Point defects in crystals that contain tin compared by defect formation energy and density of states near the Fermi level

Calculations with PBEsol in GPAW supplied the defect formation energy and density of states near the Fermi level shown for the 16 point defects in crystals that contain tin in this table.

| crystal | crystal structure | defect | defect formation energy (eV) | DOS within 0.4 eV of the Fermi level (states/eV per atom) |
|---|---|---|---|---|
| Si5GeSn2 | R3m | Sn-on-Ge antisite, cell of 32 atoms | 0.25 | 0.08 |
| Ag2AuSn | P4/mmm | Sn vacancy, cell of 31 atoms | 0.97 | 0.31 |
| Ge4Sn | Imm2 | Sn vacancy, cell of 29 atoms | 2.44 | 0.25 |
| Si5GeSnC5 | P3m1 | Si vacancy (site 2 of 5), cell of 35 atoms | 5.75 | 0.19 |
| SiGe2Sn | P3m1 | Si interstitial, cell of 37 atoms | 2.17 | 0.21 |
| Ge5Sn | P2/m | Sn vacancy, cell of 23 atoms | 2.38 | 0.21 |
| Si5Sn | P-3m1 | Si vacancy (site 5 of 5), cell of 35 atoms | 0.78 | 0.17 |
| Ge6SnC | P3m1 | Sn vacancy, cell of 31 atoms | 3.36 | 0.19 |
| Si3Sn2 | R3m | Si vacancy (site 6 of 6), cell of 29 atoms | 1.57 | 0.20 |
| Ca2GaSn | Amm2 | Ga-on-Sn antisite, cell of 28 atoms | 0.69 | 0.45 |
| SnGeSiC | P6_3mc | Sn-on-Si antisite, cell of 32 atoms | 1.34 | 0.12 |
| Si4Ge3Sn | P3m1 | Si vacancy (next to 3 Ge and 1 Si), cell of 31 atoms | 2.43 | 0.17 |
| TiSn3Te4S4 | R3m | S vacancy (next to 3 Sn), cell of 23 atoms | 1.26 | 0.49 |
| Si4Ge5Sn | R3m | Ge vacancy (site 3 of 5), cell of 29 atoms | 1.28 | 0.21 |
| Si5Ge5SnC | Pm | Ge interstitial, cell of 25 atoms | 0.78 | 0.13 |
| Si4SnC | Imm2 | Si-on-C antisite, cell of 30 atoms | −1.50 | 0.24 |

The defect formation energy and the density of states near the Fermi level show no clear relation in this table. Although the S vacancy in TiSn3Te4S4 and the Ge vacancy in Si4Ge5Sn are almost equal in defect formation energy (1.26 eV and 1.28 eV), they differ markedly in density of states near the Fermi level (0.49 states/eV per atom and 0.21 states/eV per atom). No crystal here exceeds the S vacancy in TiSn3Te4S4 in density of states near the Fermi level, and none falls below the Sn-on-Ge antisite in Si5GeSn2, whose value of 0.08 states/eV per atom compares with 0.49 states/eV per atom for the S vacancy in TiSn3Te4S4. The defect energies are for neutral defects, where atoms are exchanged with the pure elements.